We calculated the maximum atomic spin moment and formation energy of 6 crystals that contain zirconium with PBEsol, using VASP 6.6.1, and list them in the following table. The mean atomic mass is taken from the formulas. It is not an output of the calculations.

| crystal | max. spin moment of an atom (μB) | formation energy (eV/atom) | mean atomic mass (u) |
|---|---|---|---|
| ZrVO4 (Pc) | 0.98 | -2.958 | 34 |
| ZrVSe4 (Pc) | 1.25 | -0.854 | 76 |
| SrZrRu2O6 (Fm-3m) | 0.52 | -1.542 | 48 |
| ZrCo6NiGe5 (P-6m2) | 0.18 | -0.300 | 67 |
| Zr4NbCrN6 (P-3m1) | 1.99 | -1.597 | 49 |
| ScZrVMn (Pmmm) | 1.83 | 0.200 | 61 |

A higher formation energy mostly goes with a higher mean atomic mass, though not in every case. ScZrVMn runs against this trend: its formation energy is higher than that of ZrVSe4 (0.200 eV/atom against -0.854 eV/atom), yet its mean atomic mass is lower (61 u against 76 u).

Calculations of this kind do not show whether all of these crystals can be made. Some of them exist only on paper.